# Calculated outward shift of the neighbours and maximum shift of a host atom of point defects in crystals that contain gallium

Using PBE in VASP 6.6.1, we obtained the outward shift of the neighbours and maximum shift of a host atom of 6 point defects in crystals that contain gallium. The table shows them.

| crystal | crystal structure | defect | mean outward shift of neighbours (Å) | max. shift of a host atom (Å) |
|---|---|---|---|---|
| Al2Ga2InSb5 | R3m | Al-on-Ga antisite (site 2 of 2), cell of 30 atoms | 0.00 | 0.009 |
| ScAlGa2N4 | P3m1 | Ga-on-Sc antisite, cell of 32 atoms | −0.08 | 0.100 |
| Ga4InAs2P3 | R3m | Ga vacancy (site 3 of 4), cell of 29 atoms | −0.25 | 0.283 |
| Ga3InN4 | P6_3mc | N vacancy (site 2 of 2), cell of 31 atoms | −0.05 | 0.295 |
| Al3Ga2Sb5 | Cm | Al vacancy (site 2 of 3), cell of 29 atoms | −0.28 | 0.336 |
| Ga3SbAs2 | Imm2 | Sb-on-Ga antisite (next to 2 As and 2 Sb), cell of 30 atoms | 0.25 | 0.343 |

The maximum shift of a host atom is largest for the Sb-on-Ga antisite in Ga3SbAs2, at 0.343 Å, and smallest for the Al-on-Ga antisite in Al2Ga2InSb5, at 0.009 Å. No clear trend connects the outward shift of the neighbours with the maximum shift of a host atom in this set. For the 3 crystals that contain aluminium, the maximum shift of a host atom averages 0.148 Å. The remaining crystals average 0.307 Å.